Crystals of space group P3m1 that contain nitrogen: calculated density of states near the Fermi level and density

This table collects the density of states near the Fermi level and density of 11 crystals of space group P3m1 that contain nitrogen. Each value was calculated in SIESTA 5.4.2 with vdW-DF-C09.

```
crystal	DOS within 0.2 eV of the Fermi level (states/eV per atom)	density (g/cm³)
Al3PN2	0.12	2.9
GaBPN	0.16	4.0
AlGa3PN3	0.05	4.8
InPN2	0.21	5.2
AlGa3AsN3	0.16	5.3
AlGa3SbN3	0.17	5.5
InBSbN	0.13	6.2
TaVN2	0.46	9.3
TaNbN2	0.25	9.7
TaMoN2	0.60	10.2
TaWN2	0.61	13.3
```

The highest density in the table belongs to TaWN2 (13.3 g/cm³), the lowest to Al3PN2 (2.9 g/cm³). In general, a higher density goes with a higher density of states near the Fermi level, although the trend is not strict.

InBSbN and InPN2 run against this tendency. InBSbN has the higher density of the two (6.2 g/cm³ and 5.2 g/cm³), while its density of states near the Fermi level is lower (0.13 states/eV per atom and 0.21 states/eV per atom). The density rises steadily along the series AlGa3PN3 4.8 g/cm³, AlGa3AsN3 5.3 g/cm³, AlGa3SbN3 5.5 g/cm³, in which one element descends its group of the periodic table.